### Computed values of Young's modulus and volume per atom for crystals that contain cadmium

The following table holds calculated Young's modulus and volume per atom for 15 crystals that contain cadmium. The calculations used MACE-MPA-0 and were run in MACE.

```
crystal,Young's modulus (GPa),volume per atom (Å³)
MgZn6CdO8 (Cm),95,12.879
Nb2Cd3As4 (P-43m),46,24.754
Cd2HgO3 (R-3m),50,15.838
Zn2Be3CdTe3Se3 (P31m),73,24.265
Mg2ZnCdS4 (Cm),54,23.120
Zn7CdO8 (Amm2),100,12.908
ZnCdHgTe3 (Cm),40,34.354
Zn3CdTe2SeS (Pmm2),52,27.332
NaCdAgSiS4 (I-4),38,23.984
ZnCd2CuO4 (P3m1),57,14.395
BaSrCd4As4 (P-3m1),64,27.415
ZnAl3GaCdO8 (P-1),210,10.611
MgCdSe2O8 (C2/m),75,14.020
MgZnCd2Te3Se (P1),39,32.520
CaCdAsI (Pmm2),13,38.440
```

Of the crystals in the table, CaCdAsI has the largest volume per atom, 38.440 Å³, and ZnAl3GaCdO8 the smallest volume per atom, 10.611 Å³. As a tendency, the Young's modulus is lower in those crystals whose volume per atom is larger. BaSrCd4As4 and Cd2HgO3 go against this tendency: BaSrCd4As4 has the larger volume per atom of the two (27.415 Å³ against 15.838 Å³), yet its Young's modulus, 64 GPa, is higher than that of Cd2HgO3, 50 GPa. Averaged over the 6 crystals that contain oxygen, the volume per atom is 13.442 Å³. Over the remaining crystals it is 28.465 Å³. Not all of the crystals considered here are known to be obtainable, since calculations of this kind cannot decide the question, and some exist only on paper.